Calculated change in volume per atom, distance to the site's neighbours and maximum atomic spin moment of point defects in crystals that contain oxygen

Quantum ESPRESSO 7.5 was used with PBEsol to calculate the change in volume per atom, distance to the site's neighbours and maximum atomic spin moment of the 7 point defects in crystals that contain oxygen tabulated below.

| crystal | crystal structure | defect | change in volume (%) | mean distance to neighbours (Å) | max. spin moment of an atom (μB) |
|---|---|---|---|---|---|
| NaNO3 | R-3c | 25% Ge | 4.3 | 1.705 | 0.274 |
| HfCdAs2O8 | I-4m2 | Ge-doped, cell of 36 atoms | -0.1 | 1.762 | 0.095 |
| TiSiO4 | F-43m | 6.25% F | 1.8 | 1.849 | 0.448 |
| ZrHfO4 | P-4m2 | 6.25% N, −1% biaxial strain in the (001) plane | 0.7 | 2.094 | 0.484 |
| ZrO2 | P2_1/c | 25% Ru | -2.0 | 2.146 | 1.043 |
| ZrHfTi2O8 | Pm | P-doped, cell of 24 atoms | -2.0 | 2.478 | 0.380 |
| TiO2 | I4_1/amd | K-doped, cell of 30 atoms | 10.6 | 2.563 | 0.574 |

- The values of distance to the site's neighbours span from 1.705 Å (NaNO3 with 25% Ge) up to 2.563 Å (K-doped TiO2).
- Sorting the table by distance to the site's neighbours shows that the maximum atomic spin moment is mostly larger where the distance to the site's neighbours is larger, though not in every case.
- The trend does not hold for P-doped ZrHfTi2O8 and ZrHfO4 with 6.25% N. Although P-doped ZrHfTi2O8 has the larger distance to the site's neighbours of the two (2.478 Å versus 2.094 Å), its maximum atomic spin moment of 0.380 μB is smaller than that of ZrHfO4 with 6.25% N (0.484 μB).
- Splitting the table, the 3 crystals that contain titanium average 2.297 Å in distance to the site's neighbours, and the remainder 1.927 Å.